**Calculated density and volume per atom of crystals of space group P3m1 that contain carbon**

For 9 crystals of space group P3m1 that contain carbon, the table gives the density and volume per atom as calculated with PET-MAD-S 1.6+D3(BJ) in UPET 0.3.1. Mean atomic masses are taken from the formulas, not from the calculations.

| crystal | density (g/cm³) | volume per atom (Å³) | mean atomic mass (u) |
|---|---|---|---|
| TiSi3C4 | 3.44 | 10.87 | 22.5 |
| Si4GeC5 | 3.86 | 10.55 | 24.5 |
| Si3SnC4 | 4.48 | 11.64 | 31.4 |
| Li3LaCS | 3.90 | 14.46 | 34.0 |
| Li3LaSeC | 4.51 | 15.39 | 41.8 |
| GeC | 5.95 | 11.80 | 42.3 |
| Si3PbC4 | 5.84 | 12.07 | 42.4 |
| SiSnC2 | 5.44 | 13.04 | 42.7 |
| In2CS | 5.51 | 20.62 | 68.4 |

In the table, the largest volume per atom belongs to In2CS (20.62 Å³) and the smallest volume per atom to Si4GeC5 (10.55 Å³). A higher mean atomic mass mostly goes with a larger volume per atom. Against this tendency, GeC has a higher mean atomic mass than Li3LaCS (42.3 u and 34.0 u) and still a smaller volume per atom (11.80 Å³ and 14.46 Å³).